We report calculated distance to the site's neighbours and change in volume per atom for 7 point defects in crystals that contain silver. Calculations used PBE in SIESTA.

```
crystal  crystal structure                      defect  mean distance to neighbours (Å)  change in volume (%)
CsAgF3              I4/mcm                     8.33% O                           2.0715                   0.8
Ag2F             CdI2 type                    12.5% Na                           2.1815                   1.5
BaAgAs            P6_3/mmc   S-doped, cell of 24 atoms                           2.7695                  −0.5
LiAg3             P6_3/mmc                    16.7% Cu                           2.8556                  −0.9
Ag                     fcc                     3.7% Li                           2.9010                  −0.5
LiAg                  R-3m  In-doped, cell of 32 atoms                           2.9099                   1.7
InAg3                P-6m2                    8.33% Au                           3.0099                  −0.4
```

Change in volume per atom and distance to the site's neighbours show no systematic correlation here. The distance to the site's neighbours ranges from 2.0715 Å for CsAgF3 with 8.33% O to 3.0099 Å for InAg3 with 8.33% Au.